We ran WC in GPAW 26.7.0 on 7 crystals that contain aluminium. What came out is the Fermi velocity and net spin moment per atom you see in the table. The structures weren't relaxed with the same method. That was done beforehand with PBE.

| crystal | structure | mean Fermi velocity (×10⁵ m/s) | net moment per atom (μB) |
|---|---|---|---|
| AlFeCo2 | Heusler | 6.146 | 1.2 |
| Mn2AlGa | Pmmm | 4.318 | 1.2 |
| Al2CoRh | P4/mmm | 3.569 | 0.1 |
| AlCoAgPt | P4mm | 2.694 | 0.3 |
| AlCoAg2 | Heusler | 2.676 | 0.3 |
| AlFe3 | Fm-3m | 2.492 | 1.5 |
| Mn3Al | Fm-3m | 1.598 | 0.6 |

For the net spin moment per atom, the two ends are AlFe3 at 1.5 μB and Al2CoRh at 0.1 μB. Sort by the Fermi velocity and look at the net spin moment per atom. It jumps around. No clear relation. Split the table. The 4 crystals that contain cobalt have a mean net spin moment per atom of 0.5 μB. The others have 1.1 μB.